### Band gap, ionisation energy and electron affinity across films with (100) faces that contain sulfur

The table lists the band gap, ionisation energy and electron affinity of 12 films with (100) faces that contain sulfur, which we calculate with HSE06@PBE in GPAW 26.7.0. We use crystal structures that were previously relaxed with PBEsol.

| crystal | crystal structure | film | band gap (eV) | ionisation energy (eV) | electron affinity (eV) |
|---|---|---|---|---|---|
| CdSO4(100) | Pmn2_1 | 9.8 Å | 4.863 | 9.01 | 4.15 |
| MgZn2S3(100) | I-4m2 | 5.8 Å | 3.644 | 6.79 | 3.15 |
| LiGaS2(100) | Pna2_1 | 9.8 Å | 3.615 | 6.82 | 3.21 |
| RbLiS(100) | P4/nmm | 13.1 Å | 3.211 | 4.54 | 1.33 |
| LiGaSeS(100) | Pmn2_1 | 9.7 Å | 2.949 | 6.42 | 3.47 |
| Hf5S2O8(100) | – | 12 Å, S at the surface | 2.665 | 7.12 | 4.45 |
| Rb2S3(100) | Cmc2_1 | 3.7 Å | 2.646 | 5.24 | 2.59 |
| Bi2SO2(100) | I4/mmm | 7.6 Å | 2.436 | 5.49 | 3.05 |
| Pb2SeS(100) | P4/nmm | 4.3 Å | 2.244 | 5.26 | 3.01 |
| CdHgS2(100) | Pmn2_1 | 8.3 Å | 2.236 | 6.52 | 4.28 |
| Cd2HgSe2S(100) | Imm2 | 8.5 Å | 1.888 | 6.21 | 4.32 |
| Pb6SeS5(100) | C2/m | 12.6 Å | 1.442 | 4.80 | 3.36 |

- The highest ionisation energy belongs to CdSO4(100), with 9.01 eV. At the other end, the ionisation energy of RbLiS(100) is lowest, with 4.54 eV.
- The ionisation energy mostly increases along with the electron affinity: a larger electron affinity usually comes with a higher ionisation energy.
- Cd2HgSe2S(100) departs from this trend: its electron affinity is larger than that of LiGaS2(100) (4.32 eV against 3.21 eV), yet its ionisation energy is lower (6.21 eV against 6.82 eV).
- Another exception involves Pb6SeS5(100) and Bi2SO2(100). The electron affinity of Pb6SeS5(100) is larger, at 3.36 eV compared with 3.05 eV, but its ionisation energy of 4.80 eV is lower than the 5.49 eV of Bi2SO2(100).
- Averaged over the 3 crystals that contain cadmium, the ionisation energy is 7.25 eV, compared with 5.83 eV for the rest.